## Band gaps for crystals of space group Pmm2 that contain oxygen: calculated values

For 9 crystals of space group Pmm2 that contain oxygen, we calculated band gaps with rSCAN as implemented in VASP 6.6.1, and the results are collected below. For the structures, we relied on a prior relaxation with PBE. Unlike the other columns, the mean atomic mass needs no calculation, since the formula fixes it.

```
crystal    band gap (eV)  mean atomic mass (u)
ZrHf2GeO8            1.4                 54.07
ZrHf2NbO8            0.0                 55.76
Sr2HfTiO6            2.8                 49.76
SrHf2PbO6            3.7                 74.78
TaFePb2O6            0.0                 74.72
ZrHf2VO8             0.0                 52.26
ZrHf2SiO8            2.2                 50.36
ZrHf2SnO8            2.9                 57.91
SrTi2PbO6            2.6                 48.65
```

Look at ZrHf2SiO8 2.2 eV, ZrHf2GeO8 1.4 eV, ZrHf2SnO8 2.9 eV: a single element moves down its group, yet the band gap follows no steady trend. In this table, the mean atomic mass and the band gap show no clear relation to each other. With mean atomic masses of 74.78 u and 74.72 u, SrHf2PbO6 and TaFePb2O6 are almost alike in this respect, yet their band gaps differ clearly (3.7 eV and 0.0 eV). A mean band gap of 3.0 eV holds for the 3 crystals that contain strontium, while the rest average 1.1 eV.